For 6 crystals of space group Im-3m, the mean nearest-neighbour distance and shear modulus were calculated with LDA using VASP, and the results are collected below.

\begin{tabular}{lrr}
\hline
crystal & mean nearest-neighbour distance (Å) & shear modulus (GPa) \\
\hline
Ba4Zr3HfO12 & 2.2437 & 107 \\
AlNi4Ge3 & 2.4961 & 34 \\
Cs3KCl4 & 3.3931 & 14 \\
Se3S & 2.7190 & 13 \\
CsK3Cl4 & 3.2546 & 15 \\
Al3Ni4Ge & 2.4627 & 70 \\
\hline
\end{tabular}

Of all the crystals listed, Ba4Zr3HfO12 comes out with the highest shear modulus (107 GPa), while Se3S has the lowest (13 GPa). As a rule, the mean nearest-neighbour distance goes down as the shear modulus goes up, though not in every case. It does not hold for Cs3KCl4 and Se3S. Here the crystal with the higher shear modulus, Cs3KCl4 (14 GPa against 13 GPa), is also the one whose mean nearest-neighbour distance is larger (3.3931 Å against 2.7190 Å).